# Computed Debye temperature, Young's modulus, Fermi velocity and density of states near the Fermi level for crystals of two elements

Here are the Debye temperature, Young's modulus, Fermi velocity and density of states near the Fermi level of 8 crystals of two elements, as obtained from PBEsol calculations with SIESTA.

| crystal | elastic Debye temperature (K) | Young's modulus (GPa) | mean Fermi velocity (×10⁵ m/s) | DOS within 0.2 eV of the Fermi level (states/eV per atom) |
|---|---|---|---|---|
| VB2 (P6/mmm) | 1146.71 | 580.6 | 5.035 | 0.4 |
| TaB2 (P6/mmm) | 654.81 | 521.0 | 8.862 | 0.3 |
| AlNi (P4/mmm) | 555.91 | 227.0 | 7.048 | 0.4 |
| VRu (Imma) | 494.57 | 308.9 | 3.592 | 0.9 |
| AlW (Cmmm) | 372.70 | 233.1 | 7.018 | 0.4 |
| Al3Ag (I4/mmm) | 322.10 | 77.4 | 12.840 | 0.3 |
| AgPd3 (Cmmm) | 295.26 | 151.5 | 3.275 | 1.1 |
| CoGe (CsCl type) | 283.99 | 95.0 | 2.995 | 0.8 |

There is a tendency for the Young's modulus to be higher where the Debye temperature is higher. Compare AlNi with VRu: at 555.91 K against 494.57 K, the Debye temperature of AlNi is higher, while its Young's modulus of 227.0 GPa is lower than the 308.9 GPa of VRu.